Calculated with r2SCAN+D3(BJ) in GPAW, the longitudinal speed of sound and Debye temperature of 9 crystals of three elements are summarized in the following table.

```
crystal            longitudinal speed of sound (km/s)  elastic Debye temperature (K)
Na4H3F (Pm-3m)                                   6.05                          527.0
Na2HF (P4/mmm)                                   6.03                          521.3
AlGa2P3 (I-4m2)                                  6.86                          476.9
LiMg2Ag (Heusler)                                4.94                          360.7
K3NaH4 (Pm-3m)                                   4.82                          359.8
AlGa2Sb3 (I-4m2)                                 4.48                          280.1
AlIn3As4 (Pmm2)                                  4.55                          278.2
AlIn3Sb4 (Pmm2)                                  3.92                          224.4
LiInTe2 (I-42d)                                  3.02                          164.1
```

The longitudinal speed of sound ranges from 3.02 km/s for LiInTe2 to 6.86 km/s for AlGa2P3. Across the table, longitudinal speed of sound and Debye temperature broadly rise together. For AlGa2P3 and Na4H3F, the trend does not hold: the longitudinal speed of sound is 6.86 km/s for AlGa2P3 and 6.05 km/s for Na4H3F, whereas the Debye temperature is 476.9 K and 527.0 K, respectively, so the Debye temperature of AlGa2P3 is lower. For the 3 entries that contain indium, the mean longitudinal speed of sound is 3.83 km/s, against 5.53 km/s for the others.